Calculated minimum optical phonon frequency, shear modulus, longitudinal speed of sound and Poisson's ratio for crystals that contain hafnium

Here is a table of 6 crystals that contain hafnium with their minimum optical phonon frequency, shear modulus, longitudinal speed of sound and Poisson's ratio, all calculated with WC in SIESTA 5.4.2.

| crystal | structure | min. optical phonon at Γ (cm⁻¹) | shear modulus (GPa) | longitudinal speed of sound (km/s) | Poisson's ratio |
|---|---|---|---|---|---|
| BaSrHf2O6 | Fm-3m | -119.9 | 110.83 | 6.4 | 0.2396 |
| HfCdN2 | I4_1/amd | -52.7 | 92.16 | 5.5 | 0.2917 |
| HfO2 | P4_2/mnm | 94.7 | 106.55 | 6.3 | 0.3005 |
| HfWO5 | Pmma | -160.2 | 85.23 | 6.2 | 0.3204 |
| HfRuTe | half-Heusler | 160.3 | 60.98 | 4.6 | 0.3230 |
| HfGeO4 | I-4m2 | 138.4 | 53.75 | 6.0 | 0.3613 |

Of all the entries, BaSrHf2O6 comes out with the highest shear modulus (110.83 GPa) and HfGeO4 with the lowest (53.75 GPa). On the whole, the shear modulus goes down as the Poisson's ratio goes up: where the Poisson's ratio is higher, the shear modulus is usually lower. HfO2 and HfCdN2 are a case where the trend breaks. Although HfO2 has the higher Poisson's ratio, at 0.3005 versus 0.2917, its shear modulus is higher, at 106.55 GPa versus 92.16 GPa. Compare HfWO5 with HfRuTe: the Poisson's ratio is 0.3204 versus 0.3230, nearly equal, but the shear modulus is 85.23 GPa versus 60.98 GPa. In the table of phonon frequencies, a negative value stands for an imaginary frequency. When one appears, the structure is not stable in this form.